**A survey of crystals that contain nickel by calculated mean nearest-neighbour distance, transverse speed of sound and minimum optical phonon frequency**

The table below collects the calculated mean nearest-neighbour distance, transverse speed of sound and minimum optical phonon frequency of 14 crystals that contain nickel, obtained with PET-OMat-S in UPET.

| crystal | structure | mean nearest-neighbour distance (Å) | transverse speed of sound (km/s) | min. optical phonon at Γ (cm⁻¹) |
|---|---|---|---|---|
| Ta3NiC4 | Immm | 1.884 | 3.33 | 93 |
| Zn4Ni | Im-3m | 2.399 | 2.40 | 28 |
| Hf2VNiSi4 | Pm | 2.440 | 2.63 | 85 |
| Co2Ni3 | Immm | 2.457 | 3.27 | 123 |
| Co2NiPd | P2_1/m | 2.481 | 2.92 | 98 |
| NbAlCoNi | P4mm | 2.514 | 3.32 | 153 |
| Lu2NiSi3 | P-6m2 | 2.524 | 2.40 | 91 |
| Ni3W4 | Fmm2 | 2.535 | 2.25 | 44 |
| NiIrRuGe | P4mm | 2.582 | 2.19 | 80 |
| Zr2ZnInNi | Cmmm | 2.643 | 2.67 | 82 |
| NiPd2Pt | Pmm2 | 2.676 | 2.02 | 82 |
| NiCuSn3 | P3m1 | 2.695 | 1.09 | 57 |
| In4NiCu | P4/mmm | 2.710 | 1.91 | 67 |
| Y2MgCdNi | Cmmm | 2.838 | 2.17 | 62 |

- Broadly, the mean nearest-neighbour distance and the transverse speed of sound move in opposite directions, with some exceptions.
- An exception appears with NbAlCoNi and Zn4Ni. Although NbAlCoNi has the larger mean nearest-neighbour distance (2.514 Å against 2.399 Å), its transverse speed of sound of 3.32 km/s is higher than the 2.40 km/s of Zn4Ni.
- Despite almost equal mean nearest-neighbour distances, 2.514 Å for NbAlCoNi and 2.524 Å for Lu2NiSi3, the two differ clearly in transverse speed of sound: 3.32 km/s against 2.40 km/s.